Table of density and volume per atom, crystals of space group P2/m

This table holds calculated density and volume per atom for 14 crystals of space group P2/m. The method was r2SCAN, and the program was VASP.

```
crystal,density (g/cm³),volume per atom (Å³)
Co2CuPdO4,7.277,10.04
ZrHfTi6N8,6.866,10.11
IrMo3O8,7.484,11.24
Zr6CN5,7.114,12.24
Ca4SnPbO8,5.390,13.52
BaSrZrHfO6,6.859,14.30
Si5C,2.555,16.51
Ta5W3,17.584,17.19
ZrPtP2Cl2,5.575,20.81
VPdTe2S2,5.917,22.30
Zr3HfSn4S16,4.185,23.81
MnGaSe2I,4.981,27.31
NaSbTeSe,5.040,28.94
CaY2Te4,4.941,34.96
```

A larger volume per atom usually goes with a lower density in this table. Ta5W3 goes against this. Its volume per atom is larger than that of ZrHfTi6N8 (17.19 Å³ against 10.11 Å³). Yet its density is higher (17.584 g/cm³ against 6.866 g/cm³). The mean atomic mass is 182.0 u for Ta5W3 and 41.8 u for ZrHfTi6N8. The heavier atoms outweigh the larger volume per atom. That is why Ta5W3 is the denser crystal. The same break in the trend appears for NaSbTeSe and Si5C. The volume per atom of NaSbTeSe (28.94 Å³) is larger than that of Si5C (16.51 Å³). Even so, the density of NaSbTeSe (5.040 g/cm³) is higher than that of Si5C (2.555 g/cm³). Density equals mean atomic mass divided by volume per atom. NaSbTeSe has more volume per atom than Si5C. But its atoms are heavier on average, 87.8 u against 25.4 u. So NaSbTeSe is denser. Split the table by whether the crystals contain tellurium. The 3 that do have a mean volume per atom of 28.73 Å³. The others have 16.10 Å³.